### Distance to the site's neighbours and change in volume per atom of cadmium-doped crystals

This memo reports distance to the site's neighbours and change in volume per atom for 10 cadmium-doped crystals. All values come from r2SCAN+SOC calculations in the unnamed plane-wave code.

| crystal | crystal structure | defect | mean distance to neighbours (Å) | change in volume (%) |
|---|---|---|---|---|
| InRh | CsCl type | Cd-doped, cell of 32 atoms | 2.8073 | -0.15 |
| Ti3Au | Pm-3n | Cd-doped, cell of 64 atoms | 2.8843 | 0.42 |
| CuAu | P4/mmm | Cd-doped, cell of 32 atoms | 2.7689 | 0.45 |
| ZnGeP2 | I-42d | Cd-doped, cell of 40 atoms | 2.5103 | 1.24 |
| NiSi2 | fluorite | Cd-doped, cell of 48 atoms | 2.5126 | 1.39 |
| Zn3P2 | P4_2/nmc | Cd-doped, cell of 40 atoms | 2.5944 | 1.41 |
| Al | fcc | Cd-doped, cell of 27 atoms | 2.8734 | 1.62 |
| CuPd | CsCl type | Cd-doped, cell of 32 atoms | 2.6693 | 1.77 |
| LiNi2P2 | I4/mmm | Cd-doped, cell of 25 atoms | 2.9279 | 1.95 |
| GaCuTe2 | I-42d | Cd-doped, cell of 40 atoms | 2.8090 | 2.66 |

Cd-doped GaCuTe2 has the largest change in volume per atom in the table, at 2.66 %, and Cd-doped InRh the smallest, at -0.15 %. We see no clear trend linking the distance to the site's neighbours to the change in volume per atom in these data.